The 6 crystals of space group P2/m in the table were treated with rVV10 in Quantum ESPRESSO 7.5, and their band gap and lattice parameter a are given as calculated.

```
crystal     band gap (eV)  a (Å)
ZrHfTe2Se2            0.0  6.578
MgZnCl4               3.8  6.143
ZnCdCl4               3.3  6.132
CaZnCl4               3.4  6.102
HfPtS4                0.7  5.724
IrOsSe4               0.0  5.301
```

Across the table, the band gap varies without evident dependence on the lattice parameter a.